Listed below are 11 crystals of space group P4/mmm with their minimum optical phonon frequency, volume per atom and maximum zone-centre phonon frequency without LO shift, all calculated with SevenNet-l3i5 in SevenNet 0.13.0.

```
crystal	min. optical phonon at Γ (cm⁻¹)	volume per atom (Å³)	max. phonon at Γ, no LO shift (cm⁻¹)
LiLaTi2O6	-207.9	11.9	772.23
NbGaCd2O6	-148.6	12.5	756.04
Mg2ScTaO6	-244.4	12.8	817.97
La2ScRuO6	-105.9	13.1	758.44
Ba3HfTi2O9	-281.6	13.7	661.34
La2AlBiO6	-287.5	14.4	755.83
Zr2GePbO6	-230.9	14.6	791.39
Sc2SnPbO6	-293.2	14.7	684.86
Lu2YScO6	-286.4	14.7	752.07
Al4CuAg	102.0	17.9	307.87
ZrHfSi2	80.9	19.5	373.22
```

Among all entries, ZrHfSi2 shows the largest volume per atom (19.5 Å³) and LiLaTi2O6 the smallest (11.9 Å³). Crystals with a higher maximum zone-centre phonon frequency without LO shift mostly have a smaller volume per atom, though there are exceptions. Consider Zr2GePbO6 and NbGaCd2O6. Although the maximum zone-centre phonon frequency without LO shift of Zr2GePbO6 is higher (791.39 cm⁻¹ against 756.04 cm⁻¹), its volume per atom is larger: 14.6 Å³ against 12.5 Å³. A negative phonon frequency in the table represents an imaginary frequency. This shows that the structure is not stable in its present form.